## Change in volume per atom and distance to the site's neighbours of point defects in crystals that contain indium

Calculated values only: change in volume per atom and distance to the site's neighbours of 17 point defects in crystals that contain indium, obtained with GPAW 26.7.0 at the r2SCAN level.

| crystal | crystal structure | defect | change in volume (%) | mean distance to neighbours (Å) |
|---|---|---|---|---|
| In4PbTe3 | I4/mcm | 16.7% Br | −0.28 | 3.51 |
| InCl | Cmcm | Te-doped, cell of 24 atoms | −1.89 | 3.06 |
| InAu2Bi | P-6m2 | Cd-doped, cell of 32 atoms | −0.28 | 2.92 |
| InAuSn2 | P-6m2 | 25% Zn | −0.69 | 2.86 |
| In7Pt3 | Im-3m | 7.14% Ga | −1.55 | 2.83 |
| AlInAsP | R3m | Pb-doped, cell of 28 atoms | 2.98 | 2.77 |
| AlIn2Sb2As | P3m1 | Sn-doped, cell of 24 atoms | −0.26 | 2.72 |
| In5AsP4 | R3m | S-doped, cell of 30 atoms | 1.10 | 2.65 |
| AlGaInAs3 | Imm2 | 16.7% Se | 2.91 | 2.65 |
| GaIn4As5 | R3m | Ge-doped, cell of 30 atoms | 0.06 | 2.59 |
| In2SbAs | P-4m2 | 12.5% Zn | −3.29 | 2.57 |
| CuInS2 | I-42d | 25% Cd | 6.45 | 2.55 |
| Ga3In2As5 | Cm | 25% Ge | −0.50 | 2.52 |
| InAs | wurtzite | 25% Si | −5.05 | 2.49 |
| InCuSe2 | I-42d | 25% Si | −2.01 | 2.48 |
| Al5InP6 | P3m1 | 16.7% C | −7.44 | 2.16 |
| Ga2InN3 | P6_3mc | 16.7% C | 1.82 | 2.05 |

Here the distance to the site's neighbours gives no useful hint about the change in volume per atom. Compare Ge-doped GaIn4As5 and CuInS2 with 25% Cd. Their distances to the site's neighbours almost match (2.59 Å, 2.55 Å), while their changes in volume per atom differ clearly (0.06 %, 6.45 %). At 3.51 Å, the distance to the site's neighbours of In4PbTe3 with 16.7% Br is the largest in the set, while Ga2InN3 with 16.7% C sits at the bottom with 2.05 Å.